### Computed band gap on the k-point mesh, maximum atomic spin moment and formation energy for crystals of space group I-4m2

The following table gives band gap on the k-point mesh, maximum atomic spin moment and formation energy for 11 crystals of space group I-4m2. The values were obtained from PBE+U calculations performed with VASP. Gaps under 0.1 eV are given as zero.

| crystal | gap on the k-point mesh (eV) | max. spin moment of an atom (μB) | formation energy (eV/atom) |
|---|---|---|---|
| Sr4Mn6WO16 | 0.00 | 3.91 | -2.35 |
| Gd2Pt7SiP3 | 0.00 | 6.89 | -0.84 |
| Ba4Co6WO16 | 0.74 | 2.92 | -2.05 |
| Mn4SiSnO8 | 0.94 | 4.59 | -2.24 |
| TiFe4SnO8 | 1.17 | 3.73 | -2.06 |
| MnTl4F7 | 1.71 | 3.87 | -2.21 |
| Na4MnF7 | 1.85 | 3.83 | -2.87 |
| LuV2SbO8 | 2.31 | 0.00 | -2.63 |
| MnZnCr4O8 | 2.82 | 4.56 | -2.30 |
| MnAl4FeO8 | 2.91 | 4.57 | -2.98 |
| GdYV2O8 | 2.98 | 6.84 | -3.19 |

As a rule, though not without exception, the crystals with a larger band gap on the k-point mesh show a lower formation energy. TiFe4SnO8 and Sr4Mn6WO16 run against this tendency. The band gap on the k-point mesh of TiFe4SnO8 is larger (1.17 eV against 0.00 eV), yet its formation energy is higher (-2.06 eV/atom against -2.35 eV/atom).